### Computed mean nearest-neighbour distance, c-axis lattice thermal conductivity at 300 K and band gap, crystals of space group I-4m2

The table lists the mean nearest-neighbour distance, c-axis lattice thermal conductivity at 300 K and band gap of 8 crystals of space group I-4m2, calculated with r2SCAN in the unnamed code. The mean atomic mass needs no calculation of the crystal. The formula gives it.

| crystal | mean nearest-neighbour distance (Å) | c-axis lattice thermal conductivity at 300 K (W/(m K)) | band gap (eV) | mean atomic mass (u) |
|---|---|---|---|---|
| Al2In3N5 | 2.035 | 31.76 | 0.846 | 46.8 |
| Al3Ga2P5 | 2.368 | 25.87 | 1.905 | 37.5 |
| Al2In3P5 | 2.467 | 16.38 | 1.659 | 55.3 |
| Ga5In3Sb8 | 2.700 | 13.60 | 0.000 | 104.2 |
| AlGa2In2As5 | 2.502 | 13.18 | 0.751 | 77.1 |
| Ga3In5Sb8 | 2.728 | 11.74 | 0.000 | 109.8 |
| MgZn4Te5 | 2.667 | 9.05 | 1.924 | 92.4 |
| Mg2Zn2CdTe5 | 2.722 | 4.20 | 1.889 | 93.0 |

As a tendency, the c-axis lattice thermal conductivity at 300 K is lower where the mean nearest-neighbour distance is larger. Compare Ga5In3Sb8 and AlGa2In2As5: Ga5In3Sb8 has the larger mean nearest-neighbour distance (2.700 Å, 2.502 Å), but the higher c-axis lattice thermal conductivity at 300 K (13.60 W/(m K), 13.18 W/(m K)).

At 31.76 W/(m K), the c-axis lattice thermal conductivity at 300 K of Al2In3N5 is the highest. At 4.20 W/(m K), that of Mg2Zn2CdTe5 is the lowest. Split the table: 4 crystals contain aluminium, with a mean c-axis lattice thermal conductivity at 300 K of 21.80 W/(m K). The others average 9.65 W/(m K).